We calculated the band gaps of 7 crystals that contain zinc with PBE in GPAW with local orbitals and list the results below. Unlike the other columns, the mean atomic mass comes from the formula, not from the calculations.

| crystal | structure | band gap (eV) | mean atomic mass (u) |
|---|---|---|---|
| Zn3Ge3As4F4 | Imm2 | 0.00 | 56.41 |
| ZnRh2O4 | spinel | 0.82 | 47.89 |
| MnZn | CsCl type | 0.00 | 60.16 |
| ZnCd3Te4 | P-43m | 0.73 | 114.13 |
| MgZn3S4 | Amm2 | 2.16 | 43.59 |
| Zn4Ge3SnO12 | Cm | 1.97 | 39.51 |
| Mn3Zn2CdTe6 | P312 | 0.00 | 97.80 |

Crystals with a higher mean atomic mass tend to have a smaller band gap. Compared with Zn3Ge3As4F4, ZnCd3Te4 has a higher mean atomic mass (114.13 u against 56.41 u) but a larger band gap (0.73 eV against 0.00 eV), contrary to the trend.